## Worked example: lattice parameter b, lattice parameter a and minimum direct gap of crystals of space group Pm that contain antimony

Using the unnamed code at the r2SCAN+rVV10 level, we computed the lattice parameter b, lattice parameter a and minimum direct gap of 8 crystals of space group Pm that contain antimony. The table collects these results.

| crystal | b (Å) | a (Å) | minimum direct gap (eV) |
|---|---|---|---|
| Sb4Te4SeS | 4.19 | 7.2774 | 0.4 |
| Bi3SbTe6 | 4.36 | 7.5661 | 0.6 |
| AlGa2SbAs2 | 4.11 | 7.1171 | 0.7 |
| Sc3SbTe3Se3 | 4.04 | 7.0239 | 1.2 |
| AlGa4In3Sb8 | 4.43 | 7.6841 | 0.2 |
| Bi2Sb2Te3S3 | 4.14 | 7.0631 | 0.2 |
| SbAs3Te3Se3 | 3.97 | 7.0362 | 0.3 |
| Bi3SbTe3Se3 | 4.25 | 7.3623 | 0.7 |

Crystals with a larger lattice parameter a mostly have a larger lattice parameter b as well, although this is a tendency rather than a strict rule. The tendency does not hold for AlGa2SbAs2 and Bi2Sb2Te3S3. The lattice parameter a of AlGa2SbAs2 is larger, 7.1171 Å against 7.0631 Å, but its lattice parameter b, 4.11 Å, is smaller than that of Bi2Sb2Te3S3, 4.14 Å.